Listed below are the volume per atom, formation energy and density of states near the Fermi level of 11 crystals that contain molybdenum, as calculated with PBEsol using the unnamed code.

```
crystal,structure,volume per atom (Å³),formation energy (eV/atom),DOS within 0.2 eV of the Fermi level (states/eV per atom)
Hf3Al2MoN2,P3m1,14.8,-0.940,0.333
TiMoPb2O6,I4/m,12.3,-1.988,0.389
WMoC,I-4m2,12.1,-0.100,0.411
TiMoSiC3,P3m1,11.9,0.142,0.435
WMoN2,Imm2,10.0,-0.407,0.511
ZrHfWMo3,R3m,17.8,-0.145,0.511
CrMoGe2S2,P2/m,17.1,-0.161,0.604
Rh5Mo,P-62m,13.7,-0.176,1.115
Pd4Mo,R-3m,14.6,-0.047,1.185
NiMo2,fluorite,15.3,0.708,1.264
NiMo,CsCl type,12.9,0.277,1.553
```

The densities of states near the Fermi level and formation energies in the table are broadly correlated: crystals with a higher density of states near the Fermi level mostly show a higher formation energy. One deviation from the trend is found when Rh5Mo is compared with TiMoSiC3: with a higher density of states near the Fermi level (1.115 states/eV per atom against 0.435 states/eV per atom), Rh5Mo nevertheless has a formation energy that is lower (-0.176 eV/atom against 0.142 eV/atom). WMoN2 and WMoC constitute a further exception. The density of states near the Fermi level of WMoN2 (0.511 states/eV per atom) is higher than that of WMoC (0.411 states/eV per atom), but its formation energy (-0.407 eV/atom) is lower than that of WMoC (-0.100 eV/atom). With 1.553 states/eV per atom, NiMo has the highest density of states near the Fermi level of all crystals in the table, whereas the density of states near the Fermi level of Hf3Al2MoN2 is lowest, at 0.333 states/eV per atom.